The table lists Young's modulus, longitudinal speed of sound and Poisson's ratio for 9 crystals that contain tantalum. All values were calculated with MACE-MPA-0 in MACE.

```
crystal,structure,Young's modulus (GPa),longitudinal speed of sound (km/s),Poisson's ratio
Ta2Nb2VC5,R3m,487,7.7,0.26
Ti2TaNbO8,Pmmm,210,7.1,0.32
Ti2TaNbO8,Pnc2,199,7.1,0.34
TiTa2NbO8,Cmmm,221,6.8,0.34
TiTa2Si4Ge2,C2,324,6.7,0.23
TaNb2CN2,C2/m,217,6.6,0.39
Ta3Nb2P5,Cm,280,6.0,0.25
TiTaSi2,P-6m2,93,4.7,0.37
Ta5Nb,R-3m,181,4.6,0.36
```

TaNb2CN2 has the highest Poisson's ratio in the table, at 0.39. TiTa2Si4Ge2 has the lowest, at 0.23. On the whole, the Poisson's ratio drops as the Young's modulus rises. One exception involves TaNb2CN2 and Ti2TaNbO8 (Pnc2). Of the two, TaNb2CN2 has the higher Young's modulus, 217 GPa to 199 GPa. Its Poisson's ratio, at 0.39, is higher than the 0.34 of Ti2TaNbO8 (Pnc2).